Calculated band gaps of crystals of three elements

Using PBEsol+U as implemented in SIESTA, we computed the band gaps of 10 crystals of three elements. The table below summarizes these values. Before these calculations, the structures had been relaxed with PBE. The mean atomic mass is included for reference and is obtained from the formula alone, not from the calculations.

| crystal | band gap (eV) | mean atomic mass (u) |
|---|---|---|
| SnPbO3 (I4/m) | 1.35 | 74.78 |
| PbTiO3 (P4mm) | 2.34 | 60.61 |
| La3YO6 (Pm) | 3.74 | 60.16 |
| La3ScO6 (Amm2) | 3.62 | 55.77 |
| RbNiCl3 (P6_3/mmc) | 2.86 | 50.10 |
| HfVO4 (P-4m2) | 0.00 | 48.90 |
| TiSn3O8 (R-3) | 1.56 | 44.33 |
| Ti3SnO8 (R-3) | 2.03 | 32.53 |
| TiCoO3 (R-3) | 1.53 | 30.96 |
| CaTiO3 (cubic perovskite) | 2.20 | 27.19 |

Among these crystals, La3YO6 has the largest band gap at 3.74 eV, while HfVO4 has the smallest at 0.00 eV. Within this table, the mean atomic mass and the band gap show no clear relation to each other.